A look at maximum gap near the Fermi level and change in volume per atom in point defects in crystals that contain oxygen

Here are 12 point defects in crystals that contain oxygen, each with its maximum gap near the Fermi level and change in volume per atom. The numbers come from calculations with PBE, run in CP2K.

```
crystal	crystal structure	defect	max. gap near the Fermi level (eV)	change in volume (%)
W3MoO12	Amm2	F-doped, cell of 32 atoms	0.4	-0.9
Ag4SO	P-43m	N-doped, cell of 24 atoms	0.6	-0.8
AlAgO2	R-3m	Ge-doped, cell of 28 atoms	1.0	2.5
WO3	P4/nmm	25% Nb	1.0	2.2
BaTiO3	Amm2	16.7% Ni, +1% biaxial strain in the (001) plane	1.3	-0.9
SiGeN2O	P2_1	25% S	1.4	17.0
LaTa2AgO7	I-4m2	Nb-doped, cell of 44 atoms	1.5	0.1
ZnAl4SnO8	C2/m	12.5% N	1.5	-2.3
ScZnInO4	R3m	Al-doped, cell of 28 atoms	1.8	-3.1
HfTi2O6	C2	Zr-doped, cell of 36 atoms	3.7	0.7
CsAlO2	Fd-3m	Cl-doped, cell of 32 atoms	3.7	6.6
LuY2ScO6	P3m1	Cl-doped, cell of 30 atoms	3.8	12.5
```

In this table, the maximum gap near the Fermi level and the change in volume per atom show no clear relation. SiGeN2O with 25% S has the largest change in volume per atom in the table. The smallest belongs to Al-doped ScZnInO4.